For 12 elemental crystals we calculated the density of states near the Fermi level, Fermi velocity and volume per atom with LAK, using VASP, and the results are collected in the following table.

```
crystal  structure  DOS within 0.2 eV of the Fermi level (states/eV per atom)  mean Fermi velocity (×10⁵ m/s)  volume per atom (Å³)
Ru             bcc                                                      1.927                            3.74                 14.57
Tc             hcp                                                      1.031                            5.17                 14.76
Re             hcp                                                      0.765                            5.66                 14.99
Re             fcc                                                      0.744                            7.78                 15.02
Al        P6_3/mmc                                                      0.352                           14.00                 15.86
Pt             fcc                                                      1.852                            4.07                 16.04
W              fcc                                                      1.193                            4.44                 16.81
Au             hcp                                                      0.275                           14.69                 19.31
Sn        I4_1/amd                                                      0.474                           12.76                 30.01
Ca          I4/mmm                                                      1.351                            4.55                 43.99
Sr             bcc                                                      1.665                            3.13                 56.34
K              bcc                                                      0.678                            9.14                 73.42
```

The largest volume per atom belongs to K (73.42 Å³). The smallest volume per atom belongs to Ru (14.57 Å³). The volume per atom does not follow the density of states near the Fermi level in any obvious direction for this set.